**Calculated density and mean nearest-neighbour distance of crystals that contain nitrogen**

The table lists the density and mean nearest-neighbour distance of 13 crystals that contain nitrogen, calculated with LAK in VASP. No calculation is needed for the mean atomic mass, which is determined by the formula.

```
crystal              density (g/cm³)  mean atomic mass (u)  mean nearest-neighbour distance (Å)
TaN (NiAs type)                 14.8                  97.5                                 2.23
Hf3Ti2N5 (I4/mmm)               10.5                  70.1                                 2.20
Hf2Ti3C2N3 (I4/mmm)              8.5                  56.7                                 2.15
ZrN (WC type)                    6.9                  52.6                                 2.34
Ge3N4 (Fd-3m)                    6.4                  39.1                                 1.94
Ga2InN3 (Imm2)                   6.2                  49.4                                 2.00
ZrTiN2 (P4/mmm)                  6.2                  41.8                                 2.24
Ga3AlN4 (P3m1)                   5.3                  36.5                                 1.94
Y6Al2N (Fm-3m)                   4.4                  66.8                                 2.61
YAlN2 (R3m)                      4.1                  36.0                                 2.00
Al3AsN2 (P3m1)                   3.6                  30.6                                 1.99
MgSiN2 (I-42d)                   3.1                  20.1                                 1.84
NaNO3 (R-3c)                     2.4                  17.0                                 1.48
```

In terms of mean nearest-neighbour distance, Y6Al2N comes top with 2.61 Å and NaNO3 bottom with 1.48 Å. The mean nearest-neighbour distance and the mean atomic mass tend to go up and down together across the table. Hf3Ti2N5 and ZrN run against this trend. The mean atomic mass of Hf3Ti2N5 is higher (70.1 u versus 52.6 u), while its mean nearest-neighbour distance is smaller (2.20 Å versus 2.34 Å).